## Distance to the site's neighbours and change in volume per atom of point defects in crystals that contain carbon

Listed below are 10 point defects in crystals that contain carbon with their distance to the site's neighbours and change in volume per atom, as computed with PBE in VASP.

```
crystal,crystal structure,defect,mean distance to neighbours (Å),change in volume (%)
BC2N,P222_1,12.5% S,1.80,5.17
TiNb3Mo2C3,P3m1,8.33% N,2.15,-0.12
Nb2AlC,P6_3/mmc,25% Ga,2.99,0.06
ZrHfCN,R3m,25% Bi,2.47,4.65
SiC,R3m,12.5% B,1.93,-2.59
In2CO,R3m,"P-doped, cell of 28 atoms",2.52,2.99
ZrHf2C2N,P3m1,"12.5% Sn, +2.4% biaxial strain in the (0001) plane",2.39,0.13
Nb4AlC3,P6_3/mmc,25% Zn,3.01,-0.13
Re2C,P6_3/mmc,25% Ag,2.41,5.67
Hf2CN,Pm,8.33% V,2.28,-1.73
```

The change in volume per atom ranges from -2.59 % for SiC with 12.5% B to 5.67 % for Re2C with 25% Ag. The values show no systematic dependence of the distance to the site's neighbours on the change in volume per atom.